Here the calculated density of states near the Fermi level and density are shown for 19 crystals of space group R-3m. The values come from LDA calculations carried out in the unnamed code.

| crystal | DOS within 0.2 eV of the Fermi level (states/eV per atom) | density (g/cm³) |
|---|---|---|
| MgTi | 0.690 | 3.368 |
| LaY4P5 | 0.131 | 4.822 |
| In4Te3 | 0.473 | 7.002 |
| CdSnTe2 | 0.284 | 7.203 |
| Bi3Se4 | 0.390 | 8.194 |
| CdPbTe2 | 0.152 | 8.197 |
| Nb4Te3 | 1.035 | 8.894 |
| Mn3Co4 | 1.557 | 9.731 |
| NiCu3 | 0.496 | 9.749 |
| Au2BrCl | 0.365 | 10.423 |
| CoAg | 1.200 | 10.493 |
| CoNiPt2Si2 | 0.770 | 11.184 |
| ZrWC2 | 0.282 | 11.203 |
| AlAu | 0.343 | 11.449 |
| NiPdPt2Si2 | 0.483 | 11.633 |
| Cu4Pt | 0.320 | 12.497 |
| NiPt2IrSi2 | 0.603 | 13.345 |
| Au4C3 | 0.420 | 14.209 |
| AuPt | 0.579 | 20.870 |

Looking at the density of states near the Fermi level column, Mn3Co4 comes out on top with 1.557 states/eV per atom and LaY4P5 at the bottom with 0.131 states/eV per atom. There is no clear connection here between the density and the density of states near the Fermi level.